Table of mean nearest-neighbour distance and density for crystals of space group C2/m

The table below covers 12 crystals of space group C2/m. For each one it gives the mean nearest-neighbour distance and density as I computed them with r2SCAN+rVV10 in VASP.

| crystal | mean nearest-neighbour distance (Å) | density (g/cm³) |
|---|---|---|
| FeCo2Ni | 2.457 | 8.86 |
| ReMoSe4 | 2.508 | 8.07 |
| VPt2Se6 | 2.516 | 8.05 |
| Ti2TaSe6 | 2.557 | 6.24 |
| Zr2HfSnSe8 | 2.674 | 5.93 |
| GeSnO3 | 1.932 | 5.89 |
| TiSn2Se6 | 2.638 | 5.55 |
| ZrHfSn2Se4S4 | 2.608 | 5.37 |
| GaSe | 2.457 | 4.97 |
| NaVO2 | 2.091 | 4.33 |
| MnSb2S4 | 2.511 | 4.32 |
| CuCl2 | 2.280 | 3.54 |

As far as I can tell, the density doesn't follow the mean nearest-neighbour distance here, in either direction. The mean nearest-neighbour distance ranges from 1.932 Å for GeSnO3 up to 2.674 Å for Zr2HfSnSe8.